Crystals of three elements, with formation energy, density and volume per atom

For each of 11 crystals of three elements, formation energy, density and volume per atom are given. These were obtained with MACE-MPA-0, run in MACE.

| crystal | structure | formation energy (eV/atom) | density (g/cm³) | volume per atom (Å³) |
|---|---|---|---|---|
| TiNbN2 | I4_1/amd | -1.368 | 6.846 | 10.2 |
| GdYN2 | P4/mmm | -1.691 | 7.489 | 15.2 |
| Ga2SiS | I-42d | -0.252 | 3.785 | 21.9 |
| Mn3SnC | Pm-3m | -0.095 | 7.906 | 12.4 |
| ScGa5Co | P4/mmm | -0.456 | 6.588 | 16.3 |
| Mg2ZnO3 | Immm | -2.372 | 4.571 | 9.8 |
| SnPbO2 | R3m | -1.146 | 7.810 | 19.0 |
| Ni3IrSi4 | Pm | -0.553 | 7.814 | 12.8 |
| BeGeAs2 | R3m | -0.126 | 4.739 | 20.3 |
| Si2GeP4 | P2_1/m | 0.094 | 2.735 | 21.9 |
| Sc3GaN4 | Pm-3m | -1.432 | 4.849 | 11.2 |

The highest formation energy is found for Si2GeP4 (0.094 eV/atom), the lowest for Mg2ZnO3 (-2.372 eV/atom). Where the formation energy is higher, the volume per atom is usually larger as well. Against this trend, the volume per atom of Mn3SnC (12.4 Å³) is smaller than that of SnPbO2 (19.0 Å³), even though the formation energy of Mn3SnC (-0.095 eV/atom) is higher than that of SnPbO2 (-1.146 eV/atom). The mean formation energy is -1.497 eV/atom for the 3 crystals that contain nitrogen and -0.613 eV/atom for all others.